# Computed mean nearest-neighbour distance, product of resistivity and mean free path and elastic constant C12 of crystals that contain titanium

The table lists the mean nearest-neighbour distance, product of resistivity and mean free path and elastic constant C12 of 16 crystals that contain titanium. All values were calculated with PBEsol in the unnamed plane-wave code.

| crystal | structure | mean nearest-neighbour distance (Å) | resistivity × mean free path (×10⁻¹⁶ Ω m²) | C12 (GPa) |
|---|---|---|---|---|
| Ti2AlCu | P4mm | 2.644 | 11.9 | 68 |
| TiTaWC3 | I4mm | 2.126 | 9.4 | 268 |
| Ti3AlGe | Pm-3m | 2.504 | 18.2 | 9 |
| TiMoGe2 | P4mm | 2.659 | 11.8 | 105 |
| TiNb3 | P4/mmm | 2.812 | 4.6 | 131 |
| TiAl2Ru3 | P-3m1 | 2.576 | 10.5 | 150 |
| TiTaAl2 | I4/mmm | 2.800 | 10.4 | 143 |
| Hf2TiC3 | P-3m1 | 2.243 | 25.1 | 125 |
| HfTiN2 | P4/mmm | 2.183 | 6.3 | 214 |
| TiAlNiIr | P4mm | 2.550 | 8.8 | 138 |
| Ti2AlRu | P4/mmm | 2.660 | 11.1 | 126 |
| Ti2AlAg | P3m1 | 2.755 | 23.0 | 86 |
| TiNb2Al | P4/mmm | 2.796 | 9.6 | 158 |
| TiNbRhMo | F-43m | 2.710 | 13.6 | 135 |
| Ti2TaW | F-43m | 2.769 | 4.5 | 154 |
| KTiS2 | P-3m1 | 2.622 | 17.5 | 34 |

The elastic constant C12 is highest for TiTaWC3 and lowest for Ti3AlGe. The values are 268 GPa and 9 GPa. Crystals with a higher elastic constant C12 mostly have a smaller product of resistivity and mean free path. There are exceptions. Compare TiAl2Ru3 and TiNb3. TiAl2Ru3 has the higher elastic constant C12, 150 GPa against 131 GPa. But its product of resistivity and mean free path is larger, 10.5 ×10⁻¹⁶ Ω m² against 4.6 ×10⁻¹⁶ Ω m². The elastic constant C12 is almost equal for Hf2TiC3 and Ti2AlRu, at 125 GPa and 126 GPa. The product of resistivity and mean free path is not: 25.1 ×10⁻¹⁶ Ω m² for Hf2TiC3, 11.1 ×10⁻¹⁶ Ω m² for Ti2AlRu. The 3 crystals that contain tantalum have a mean elastic constant C12 of 188 GPa. The others have a mean of 114 GPa.